The table lists the ionisation energy, mean nearest-neighbour distance and surface energy of 11 films that contain hafnium. All values were calculated with PBEsol in Quantum ESPRESSO.

| crystal | crystal structure | film | ionisation energy (eV) | mean nearest-neighbour distance (Å) | surface energy (J/m²) |
|---|---|---|---|---|---|
| HfPtGe(110) | half-Heusler | 4.3 Å | 4.18 | 2.55 | 2.0 |
| HfSO(001) | P2_13 | 8.4 Å | 5.11 | 2.14 | 1.6 |
| SrHfO3(100) | I4/mcm | 8.6 Å | 5.98 | 2.11 | 1.3 |
| BaHfAg2O4(010) | C2/m | 8.5 Å | 4.48 | 2.08 | 0.5 |
| HfO2(100) | P4_2/nmc | 5.3 Å | 4.62 | 2.08 | 1.9 |
| Hf2AgN3(11-20) | R-3m | 6.5 Å | 4.43 | 2.02 | 1.8 |
| Hf2N2O(101) | I4/mmm | 7.4 Å | 5.06 | 2.00 | 1.1 |
| ZrHfO4(100) | Pmmn | 3.6 Å | 6.13 | 1.98 | 1.0 |
| MgHf2O5(001) | Cmcm | 10.4 Å | 5.42 | 1.96 | 1.8 |
| HfTiO4(110) | Pmc2_1 | 10.7 Å | 7.41 | 1.87 | 0.5 |
| HfMoO5(100) | Pmn2_1 | 7.7 Å | 7.06 | 1.86 | 0.3 |

The table shows an inverse link. A larger mean nearest-neighbour distance mostly comes with a lower ionisation energy. The tendency fails for HfSO(001) and Hf2AgN3(11-20). Of the two, HfSO(001) has the larger mean nearest-neighbour distance, with 2.14 Å against 2.02 Å. But the ionisation energy of HfSO(001) is higher: 5.11 eV against 4.43 eV. Of all crystals in the table, HfPtGe(110) has the largest mean nearest-neighbour distance, at 2.55 Å. The smallest mean nearest-neighbour distance belongs to HfMoO5(100), at 1.86 Å.